The elastic constant C12, minimum direct gap and maximum zone-centre phonon frequency without LO shift in this table were calculated for 14 crystals of space group R3m with PBE. The calculations were run in VASP. The mean atomic mass is included for comparison. It follows from the formula and was not calculated.

| crystal | C12 (GPa) | minimum direct gap (eV) | mean atomic mass (u) | max. phonon at Γ, no LO shift (cm⁻¹) |
|---|---|---|---|---|
| BaYbPBr | 20 | 1.453 | 105.3 | 228.87 |
| Mg2Cd2Te3Se | 28 | 0.717 | 91.9 | 288.96 |
| SrMgTeSe | 32 | 1.763 | 79.6 | 226.91 |
| Zr2Co2SbP | 97 | 1.040 | 75.5 | 285.69 |
| CsScPBr | 22 | 1.848 | 72.2 | 286.33 |
| ScAgPBr | 22 | 1.705 | 65.9 | 303.64 |
| Al4GaSb2As3 | 34 | 0.346 | 64.6 | 358.89 |
| Mg4CdSe5 | 35 | 1.633 | 60.4 | 314.17 |
| Cu3AgSO | 40 | 1.074 | 57.8 | 533.00 |
| Al4GaAs5 | 40 | 1.122 | 55.2 | 371.91 |
| SrTiO3 | 87 | 2.628 | 36.7 | 543.03 |
| YSc2AlN4 | 122 | 1.353 | 32.7 | 652.29 |
| GaAlN2 | 108 | 2.523 | 31.2 | 691.25 |
| MgScGaO4 | 125 | 3.130 | 29.0 | 643.38 |

The elastic constant C12 ranges from 20 GPa for BaYbPBr to 125 GPa for MgScGaO4. Where the elastic constant C12 is higher, the mean atomic mass is mostly lower. For Zr2Co2SbP (elastic constant C12 97 GPa, mean atomic mass 75.5 u) and Mg4CdSe5 (elastic constant C12 35 GPa, mean atomic mass 60.4 u), the tendency fails: the higher elastic constant C12 belongs to Zr2Co2SbP, yet its mean atomic mass is higher. The tendency is broken again by SrMgTeSe and ScAgPBr. With 32 GPa, the elastic constant C12 of SrMgTeSe is higher than the 22 GPa of ScAgPBr, whereas its mean atomic mass is higher, at 79.6 u compared with 65.9 u. Among the 3 crystals that contain bromine, the elastic constant C12 averages 21 GPa, while the others average 68 GPa.